**Calculated lattice parameter a, elastic constant C44 and elastic constant C33 of crystals of space group P-6m2 that contain tellurium**

Using VASP 6.6.1 at the rev-vdW-DF2 level, we obtain the lattice parameter a, elastic constant C44 and elastic constant C33 for 8 crystals of space group P-6m2 that contain tellurium. The table below summarizes them.

| crystal | a (Å) | C44 (GPa) | C33 (GPa) |
|---|---|---|---|
| GaInTe2 | 4.218 | 8.22 | 31.30 |
| AlInTe2 | 4.211 | 8.41 | 30.15 |
| GaTe | 4.109 | 9.65 | 28.85 |
| TaWTe4 | 3.618 | 18.27 | 44.99 |
| WMo3Te6Se2 | 3.476 | 18.79 | 47.74 |
| WMoTe4 | 3.535 | 20.81 | 46.72 |
| WMoTe2S2 | 3.344 | 20.82 | 53.87 |
| ReWTe4 | 3.591 | 20.93 | 46.84 |

GaInTe2 shows the largest lattice parameter a in the table (4.218 Å), while WMoTe2S2 shows the smallest (3.344 Å). The lattice parameter a and the elastic constant C33 largely run against each other: where the lattice parameter a is larger, the elastic constant C33 is usually lower. Compare GaInTe2 with GaTe. The lattice parameter a of GaInTe2 is larger (4.218 Å against 4.109 Å), while its elastic constant C33 is higher (31.30 GPa against 28.85 GPa).